Below are maximum gap near the Fermi level and maximum shift of a host atom of 16 point defects in crystals that contain zirconium. We calculated them with the unnamed code at the PBEsol level.

| crystal | crystal structure | defect | max. gap near the Fermi level (eV) | max. shift of a host atom (Å) |
|---|---|---|---|---|
| ZrHf2Sn3N8 | P1 | Sn vacancy (site 3 of 3), cell of 27 atoms | 0.771 | 0.894 |
| ZrHfTiGeO8 | I-4 | Zr-on-Ge antisite, cell of 60 atoms | 3.233 | 0.189 |
| ZrTiSnSe6 | – | Se vacancy (next to 2 Ti and 1 Zr), sheet, cell of 26 atoms | 0.261 | 0.590 |
| ZrHfO4 | I4_1/a | Zr-on-Hf antisite, cell of 24 atoms | 4.186 | 0.009 |
| ZrO2 | P2_1/c | O vacancy (3-fold site), cell of 23 atoms | 2.914 | 0.084 |
| ZrHf2SeS5 | – | S vacancy (site 1 of 3), sheet, cell of 35 atoms | 1.140 | 0.399 |
| ZrHfSi2O8 | C2/m | Si vacancy, cell of 35 atoms | 1.962 | 0.903 |
| ZrHfGe2O8 | I-4 | Ge vacancy (site 2 of 2), cell of 23 atoms | 3.333 | 0.188 |
| ZrPtSn2Se4S4 | – | Sn-on-Se antisite (next to 2 Sn and 1 Zr), sheet, cell of 36 atoms | 0.386 | 0.793 |
| ScZrTaO6 | P4_2nm | Sc-on-Zr antisite, cell of 36 atoms | 3.420 | 0.060 |
| ZrTi2Pb3O9 | Pmm2 | O vacancy (site 2 of 6), cell of 29 atoms | 0.810 | 0.195 |
| ZrHf3O8 | P-4m2 | Zr interstitial, cell of 49 atoms | 2.313 | 0.196 |
| ZrSiC2 | R3m | O interstitial, cell of 65 atoms | 0.862 | 0.552 |
| ZrTi3O8 | Pm | O vacancy (site 2 of 8), cell of 23 atoms | 2.664 | 0.406 |
| Zr3GeO8 | Cmmm | H interstitial, cell of 25 atoms | 2.511 | 0.288 |
| Ba2ZrTiO6 | Fm-3m | Ba interstitial, cell of 31 atoms | 1.866 | 0.614 |

Of all entries, the Zr-on-Hf antisite in ZrHfO4 has the largest maximum gap near the Fermi level, 4.186 eV. The Se vacancy in ZrTiSnSe6 has the smallest one, 0.261 eV. A larger maximum shift of a host atom mostly goes with a smaller maximum gap near the Fermi level here.

The Si vacancy in ZrHfSi2O8 breaks the pattern when set beside the Se vacancy in ZrTiSnSe6. Its maximum shift of a host atom is larger (0.903 Å against 0.590 Å). Its maximum gap near the Fermi level, however, is larger (1.962 eV against 0.261 eV). Likewise, the O vacancy in ZrTi3O8 and the O vacancy in ZrTi2Pb3O9 do not follow the tendency. The maximum shift of a host atom is larger for the O vacancy in ZrTi3O8 (0.406 Å) than for the O vacancy in ZrTi2Pb3O9 (0.195 Å). The maximum gap near the Fermi level of the O vacancy in ZrTi3O8 is nonetheless larger (2.664 eV vs. 0.810 eV). The mean maximum gap near the Fermi level is 2.656 eV for the 11 crystals that contain oxygen. It is 0.684 eV for all other entries.